# Calculated density and volume per atom of crystals of space group P6/mmm that contain lead

This table gives the density and volume per atom of 6 crystals of space group P6/mmm that contain lead, as obtained from PBEsol calculations carried out in Quantum ESPRESSO. The mean atomic mass in the table is not a result of the calculations. It follows directly from the chemical formula.

| crystal | density (g/cm³) | volume per atom (Å³) | mean atomic mass (u) |
|---|---|---|---|
| CoPb | 12.406 | 17.81 | 133.1 |
| NbFe6Pb6 | 11.984 | 17.81 | 128.6 |
| YRu3Pb2 | 11.208 | 19.91 | 134.4 |
| RhPb | 12.550 | 20.51 | 155.1 |
| Hg2Pb | 13.355 | 25.21 | 202.8 |
| CaCo2Pb9 | 10.208 | 27.42 | 168.6 |

In most cases, a larger volume per atom goes together with a higher mean atomic mass. A comparison of CaCo2Pb9 with Hg2Pb runs against this tendency: CaCo2Pb9 has a larger volume per atom (27.42 Å³ against 25.21 Å³), and yet its mean atomic mass, 168.6 u, is lower than the 202.8 u of Hg2Pb.